The table lists the work function and surface energy of 9 films that contain nickel, as calculated with LDA in the unnamed code.

```
crystal         crystal structure    film  work function (eV)  surface energy (J/m²)
Co2Ni2Pd(110)                I4mm   5.3 Å               5.212                    2.7
NiCu(110)                  P4/mmm   6.9 Å               5.226                    2.5
NiPtSi2(010)               Pmc2_1  17.2 Å               4.967                    2.5
NiCu3(11-20)                 R-3m   7.4 Å               4.761                    2.4
NiGe(100)                    Pnma   5.3 Å               4.729                    2.0
TiCoNiSi6(100)               I4mm   7.2 Å               4.929                    1.8
NiCu2(110)               fluorite   7.5 Å               5.168                    1.7
LaNiSi(110)                I4_1md   7.3 Å               3.641                    1.4
MnNiS2(10-10)                R-3m   4.8 Å               5.401                    0.0
```

The largest work function in the table is found for MnNiS2(10-10) (5.401 eV), the smallest for LaNiSi(110) (3.641 eV). Sorting by the work function does not bring the surface energy into any recognisable order. A mean work function of 4.512 eV is found for the 3 crystals that contain silicon, compared with 5.083 eV for the rest.